**Table of minimum direct gap, ionisation energy and electron affinity for films that contain aluminium**

We calculated the minimum direct gap, ionisation energy and electron affinity of 10 films that contain aluminium with HSE06, using the unnamed plane-wave code, and list them in the following table. Crystal structures were taken from earlier PBE relaxations.

| crystal | crystal structure | film | minimum direct gap (eV) | ionisation energy (eV) | electron affinity (eV) |
|---|---|---|---|---|---|
| NbAlO4(100) | C2/m | 11.7 Å | 4.898 | 8.8 | 3.888 |
| AlInO3(11-20) | R3c | 5.2 Å | 2.894 | 7.3 | 4.410 |
| Al2O3(100) | Pbcn | 14.2 Å | 5.694 | 7.2 | 1.567 |
| ScAlMgO4(11-20) | R3m | 6.5 Å | 5.139 | 6.8 | 1.733 |
| ZnAlInO4(11-20) | R3m | 4.9 Å | 2.703 | 6.6 | 3.931 |
| Al6As5P(10-10) | P31m | 12.0 Å | 2.340 | 5.9 | 3.656 |
| Al2Ga3AsP4(11-20) | R3m | 7.9 Å | 2.297 | 5.9 | 3.957 |
| Al5P3N2(11-20) | R3m | 5.4 Å | 1.415 | 5.8 | 4.379 |
| Al3GaInAs5(11-20) | R3m | 6.2 Å | 1.048 | 5.6 | 4.683 |
| AlInCu2O4(11-20) | P-3m1 | 4.7 Å | 1.478 | 5.2 | 3.745 |

In most cases, the higher the ionisation energy, the larger the minimum direct gap. NbAlO4(100) runs against this trend: its ionisation energy is higher than that of Al2O3(100) (8.8 eV against 7.2 eV), yet its minimum direct gap is smaller (4.898 eV against 5.694 eV). Of all entries, NbAlO4(100) has the highest ionisation energy, at 8.8 eV, and AlInCu2O4(11-20) the lowest ionisation energy, at 5.2 eV.